# Table of minimum direct gap, electron affinity and ionisation energy, films that contain indium

This table holds minimum direct gap, electron affinity and ionisation energy for 10 films that contain indium, all calculated in SIESTA at the PBEsol+D3(BJ) level. These calculations start from structures relaxed with PBE.

```json
[
  {"crystal": "GaIn2SbAs2(010)", "crystal structure": "Imm2", "film": "13.1 Å", "minimum direct gap (eV)": 0.49, "electron affinity (eV)": 4.028, "ionisation energy (eV)": 4.5},
  {"crystal": "InSb(10-10)", "crystal structure": "wurtzite", "film": "4.0 Å", "minimum direct gap (eV)": 1.42, "electron affinity (eV)": 3.653, "ionisation energy (eV)": 4.8},
  {"crystal": "In5As2P3(11-20)", "crystal structure": "R3m", "film": "8.6 Å", "minimum direct gap (eV)": 1.14, "electron affinity (eV)": 3.894, "ionisation energy (eV)": 5.0},
  {"crystal": "GaInAsP(11-20)", "crystal structure": "R3m", "film": "8.3 Å", "minimum direct gap (eV)": 1.32, "electron affinity (eV)": 3.787, "ionisation energy (eV)": 5.1},
  {"crystal": "GaInP2(11-20)", "crystal structure": "R3m", "film": "6.1 Å", "minimum direct gap (eV)": 0.72, "electron affinity (eV)": 4.653, "ionisation energy (eV)": 5.2},
  {"crystal": "AlInAs2(11-20)", "crystal structure": "R3m", "film": "4.2 Å", "minimum direct gap (eV)": 1.88, "electron affinity (eV)": 3.535, "ionisation energy (eV)": 5.3},
  {"crystal": "GaIn3N4(010)", "crystal structure": "Cm", "film": "3.5 Å", "minimum direct gap (eV)": 1.58, "electron affinity (eV)": 4.063, "ionisation energy (eV)": 5.4},
  {"crystal": "In2SeS2(100)", "crystal structure": "C2", "film": "19.8 Å", "minimum direct gap (eV)": 0.41, "electron affinity (eV)": 5.541, "ionisation energy (eV)": 6.0},
  {"crystal": "AlInHgO4(11-20)", "crystal structure": "R3m", "film": "8.4 Å", "minimum direct gap (eV)": 1.06, "electron affinity (eV)": 5.050, "ionisation energy (eV)": 6.1},
  {"crystal": "GaInO3(100)", "crystal structure": "C2/m", "film": "19.4 Å", "minimum direct gap (eV)": 1.43, "electron affinity (eV)": 5.231, "ionisation energy (eV)": 6.6}
]
```

Ionisation energy ranges from 4.5 eV for GaIn2SbAs2(010) to 6.6 eV for GaInO3(100). Crystals with a larger electron affinity mostly have a higher ionisation energy as well. GaIn2SbAs2(010) and AlInAs2(11-20) break the pattern. Electron affinity: 4.028 eV for GaIn2SbAs2(010), 3.535 eV for AlInAs2(11-20). Ionisation energy: 4.5 eV for GaIn2SbAs2(010), 5.3 eV for AlInAs2(11-20), so the ionisation energy of GaIn2SbAs2(010) is lower. Similar electron affinity does not mean similar ionisation energy. GaIn2SbAs2(010): 4.028 eV, 4.5 eV. GaIn3N4(010): 4.063 eV, 5.4 eV.